For 7 crystals that contain oxygen, the effective electron mass and band gap given here were calculated with PBE, using FLEUR. The crystal structures had been relaxed with PBEsol before these calculations. Unlike the other columns, the mean atomic mass comes from the formula alone and not from the calculations.

```
crystal,electron mass (mₑ),band gap (eV),mean atomic mass (u)
LaLuAl2O6 (R32),1.773,4.9,46
Sr2HfGeO6 (Fm-3m),0.378,4.7,52
Na3LiO2 (Pn-3m),0.378,2.5,18
LaCuO2 (R-3m),0.748,2.5,59
Ca2HfPbO6 (I4/m),0.414,2.4,56
MgZnO2 (P4/mmm),0.242,1.7,30
SiGe2SnO8 (Pmmm),0.250,1.6,35
```

Crystals with a larger band gap mostly also have a larger effective electron mass. For Sr2HfGeO6 (band gap 4.7 eV, effective electron mass 0.378 mₑ) and LaCuO2 (band gap 2.5 eV, effective electron mass 0.748 mₑ), the tendency fails: the larger band gap belongs to Sr2HfGeO6, yet its effective electron mass is smaller. The band gap is largest for LaLuAl2O6 and smallest for SiGe2SnO8, with values of 4.9 eV and 1.6 eV.